# Density of states near the Fermi level and work function for a set of films with (001) faces that contain silicon

This section collects density of states near the Fermi level and work function for 9 films with (001) faces that contain silicon. The values are results of r2SCAN+rVV10 calculations carried out with VASP. Structural relaxation had been done separately, with PBEsol, prior to the calculations reported here.

\begin{tabular}{lrrrr}
\hline
crystal & crystal structure & film & DOS within 0.2 eV of the Fermi level (states/eV per atom) & work function (eV) \\
\hline
Pt2SiGe(001) & – & 7 Å, Ge at the surface & 0.33 & 4.94 \\
NiSi(001) & P2\_13 & 8.9 Å & 0.28 & 4.87 \\
Pt4Si2GeSn(001) & – & 7 Å, Sn at the surface & 0.33 & 4.78 \\
VPt4Si2Ge(001) & – & 7 Å, V at the surface & 0.47 & 4.70 \\
ReSi(001) & P2\_13 & 7.1 Å & 0.68 & 4.67 \\
PdSi(001) & Pmmn & 5.0 Å & 0.40 & 4.49 \\
Pt4Si2GePb(001) & – & 7 Å, Pb at the surface & 0.36 & 4.44 \\
TiSiGe(001) & C2/c & 6.5 Å & 0.89 & 4.05 \\
LaMnSi2(001) & Cmcm & 4.0 Å & 0.44 & 3.47 \\
\hline
\end{tabular}

There is a general tendency for the work function to be smaller in crystals whose density of states near the Fermi level is higher. Against this trend, VPt4Si2Ge(001) has a higher density of states near the Fermi level than Pt4Si2GePb(001) (0.47 states/eV per atom versus 0.36 states/eV per atom), and still the work function of VPt4Si2Ge(001) is larger: 4.70 eV against 4.44 eV. Among these crystals, Pt2SiGe(001) has the largest work function (4.94 eV), while LaMnSi2(001) has the smallest (3.47 eV).